## Computed volume per atom, density and lattice parameter c for crystals with the rutile structure

Here we have 13 crystals with the rutile structure. For each one, the volume per atom, density and lattice parameter c were calculated with PBE in VASP.

```
crystal  volume per atom (Å³)  density (g/cm³)  c (Å)
PbCl2                  34.494             4.46  4.461
RuSe2                  20.619             6.95  3.863
MgCl2                  22.448             2.35  3.730
FeCl2                  20.978             3.34  3.569
ZnCl2                  22.665             3.33  3.543
PdF2                   14.113             5.66  3.498
GeS2                   20.864             3.63  3.462
PbO2                   14.833             8.93  3.444
RuSn2                  24.351             7.69  3.323
OsO2                   10.967            11.22  3.215
PdO2                   11.095             6.91  3.189
CuO2                    9.846             5.37  2.990
V2N                    10.742             5.97  2.873
```

Put the lattice parameter c next to the volume per atom. Where the lattice parameter c is larger, the volume per atom is mostly larger as well. Not every pair follows this. For RuSe2, the lattice parameter c is 3.863 Å, above the 3.323 Å of RuSn2. But the volume per atom of RuSe2 is 20.619 Å³, which is smaller than the 24.351 Å³ of RuSn2. Measured volumes are usually a little smaller than those from PBE. So densities from PBE are slightly too low.